## Germanium-doped crystals: maximum gap near the Fermi level and distance to the site's neighbours

This table collects 12 germanium-doped crystals together with their maximum gap near the Fermi level and distance to the site's neighbours. The values come from calculations with PBEsol, run in the unnamed code.

| crystal | crystal structure | defect | max. gap near the Fermi level (eV) | mean distance to neighbours (Å) |
|---|---|---|---|---|
| SiC2N4 | Pn-3m | Ge-doped, cell of 56 atoms | 2.644 | 1.63 |
| Al2PbO4 | Ama2 | Ge-doped, cell of 42 atoms | 3.715 | 1.77 |
| LaYAl2O6 | R32 | Ge-doped, cell of 40 atoms | 4.405 | 1.89 |
| AlBiO3 | R3c | Ge-doped, cell of 40 atoms | 2.650 | 1.91 |
| Al3InO6 | R3 | Ge-doped, cell of 40 atoms | 3.233 | 1.93 |
| SbO2 | C2/c | Ge-doped, cell of 36 atoms | 1.109 | 1.94 |
| VGaC2 | Cm | Ge-doped, cell of 40 atoms | 0.482 | 1.98 |
| AlGa7As8 | Pm | Ge-doped, cell of 32 atoms | 0.524 | 2.42 |
| Al5SbAs3P | R3m | Ge-doped, cell of 40 atoms | 0.501 | 2.44 |
| ZnGa2SiAs4 | I-42m | Ge-doped, cell of 40 atoms | 0.569 | 2.49 |
| MgTe | wurtzite | Ge-doped, cell of 36 atoms | 1.321 | 2.72 |
| Bi2SeO2 | I4/mmm | Ge-doped, cell of 25 atoms | 0.309 | 2.73 |

- The largest distance to the site's neighbours belongs to Ge-doped Bi2SeO2 (2.73 Å), and the smallest to Ge-doped SiC2N4 (1.63 Å).
- As a general tendency, the distance to the site's neighbours is smaller where the maximum gap near the Fermi level is larger.
- Ge-doped MgTe and Ge-doped VGaC2 go against this. With 1.321 eV, Ge-doped MgTe has the larger maximum gap near the Fermi level (for Ge-doped VGaC2 it is 0.482 eV), but the distance to the site's neighbours of Ge-doped MgTe, 2.72 Å, is larger than that of Ge-doped VGaC2, 1.98 Å.
- Averaged over the 3 crystals that contain arsenic, the distance to the site's neighbours is 2.45 Å. Over all the others, it is 2.06 Å.